For 18 crystals with the zinc-blende structure, volume per atom and density were calculated with PBE+SOC, using the unnamed code. The table gives the results. No calculation went into the mean atomic mass. It is taken from the formula.

| crystal | volume per atom (Å³) | density (g/cm³) | mean atomic mass (u) |
|---|---|---|---|
| HgSe | 30.3 | 7.650 | 139.78 |
| HgTe | 36.4 | 7.483 | 164.09 |
| MoSb | 28.8 | 6.278 | 108.86 |
| GaN | 11.8 | 5.910 | 41.87 |
| CuI | 28.1 | 5.634 | 95.22 |
| CdTe | 36.3 | 5.497 | 120.00 |
| SnO | 20.5 | 5.451 | 67.35 |
| InSb | 36.5 | 5.380 | 118.29 |
| CdSe | 29.7 | 5.343 | 95.69 |
| GaAs | 23.7 | 5.071 | 72.32 |
| BeTe | 22.7 | 4.992 | 68.31 |
| GaGe | 24.3 | 4.857 | 71.18 |
| CdS | 26.0 | 4.610 | 72.23 |
| SrO | 22.1 | 3.892 | 51.81 |
| TiC | 13.2 | 3.763 | 29.94 |
| BaS | 43.5 | 3.235 | 84.70 |
| AlN | 10.7 | 3.189 | 20.49 |
| BP | 11.8 | 2.949 | 20.89 |

Sorting by mean atomic mass brings out a trend. A higher mean atomic mass generally means a higher density. The tendency does not always hold. For BaS, the mean atomic mass is higher than for GaN (84.70 u against 41.87 u), and still its density is lower (3.235 g/cm³ against 5.910 g/cm³).

BaS is less dense than GaN even though its atoms are heavier. They take up more room: 43.5 Å³ per atom against 11.8 Å³. Density is mean atomic mass over volume per atom, so this accounts for the difference. Down the group the density climbs without a break: CdS 4.610 g/cm³, CdSe 5.343 g/cm³, CdTe 5.497 g/cm³.